# Computed maximum shift of a host atom, outward shift of the neighbours and defect formation energy of selected point defects in crystals that contain aluminium

Table contents: maximum shift of a host atom, outward shift of the neighbours and defect formation energy of 10 point defects in crystals that contain aluminium, from MACE-MPA-0 calculations performed with MACE.

```
crystal,crystal structure,defect,max. shift of a host atom (Å),mean outward shift of neighbours (Å),defect formation energy (eV)
AlNi,CsCl type,"Ni-on-Al antisite, cell of 32 atoms",0.062,0.0,-0.4
Al2InP3,Imm2,"P vacancy (next to 2 Al and 2 In), cell of 29 atoms",0.543,-0.3,2.4
Al4TeSeS2,–,"Te vacancy, sheet, cell of 31 atoms",0.500,-0.3,1.9
Sc3AlGa2N6,Cm,"Ga vacancy (site 1 of 2), cell of 35 atoms",0.500,0.3,4.8
AlGaCu2O4,P-3m1,"Cu-on-Ga antisite, −1.2% biaxial strain in the (0001) plane, cell of 32 atoms",0.029,0.0,3.4
AlAg,WC type,"Ag vacancy, +0.8% biaxial strain in the (0001) plane, cell of 35 atoms",0.076,-0.1,0.5
Ti4Al2WC3,R3m,"Al vacancy (next to 6 Al and 6 Ti), cell of 39 atoms",0.053,0.0,2.4
AlSb,P1,"Sb vacancy (site 5 of 5), cell of 29 atoms",0.385,0.3,0.9
Al7Cu,R-3m,"Cu vacancy, cell of 31 atoms",0.071,0.0,0.6
ScAl3C3,P6_3/mmc,"C vacancy (3-fold site), cell of 55 atoms",0.159,0.1,0.9
```

The maximum shift of a host atom ranges from 0.029 Å for the Cu-on-Ga antisite in AlGaCu2O4 to 0.543 Å for the P vacancy in Al2InP3. No correlation between defect formation energy and maximum shift of a host atom can be identified from these values.